Overview of crystals that contain lead with calculated net spin moments per atom

We calculate the net spin moments per atom of 8 crystals that contain lead with PW91, using FLEUR, and collect the values in the table below. A relaxation with PBEsol precedes these calculations and supplies the crystal structures. The mean atomic mass in the table follows from the formula and is not a calculated result.

| crystal | structure | mean atomic mass (u) | net moment per atom (μB) |
|---|---|---|---|
| V2SnPbH2 | Pmm2 | 71.64 | 0.42 |
| V3Mn3SnPb | P-6m2 | 80.44 | 0.34 |
| HfRuPb2O6 | Fm-3m | 79.00 | 0.20 |
| SrFePbBi | I4/mmm | 139.91 | 0.63 |
| MnAgPtPb | F-43m | 141.27 | 1.07 |
| VPb3 | Pm-3n | 168.14 | 0.80 |
| SrMnPbBi | I4/mmm | 139.68 | 0.97 |
| RuPbO3 | cubic perovskite | 71.25 | 0.30 |

MnAgPtPb has the largest net spin moment per atom in the table, at 1.07 μB, and HfRuPb2O6 the smallest, at 0.20 μB. A higher mean atomic mass tends to go with a larger net spin moment per atom in this table. V3Mn3SnPb departs from this tendency: its mean atomic mass is higher than that of V2SnPbH2 (80.44 u against 71.64 u), yet its net spin moment per atom is smaller (0.34 μB against 0.42 μB). Among the 3 crystals that contain manganese, the mean net spin moment per atom is 0.79 μB, against 0.47 μB for all other entries.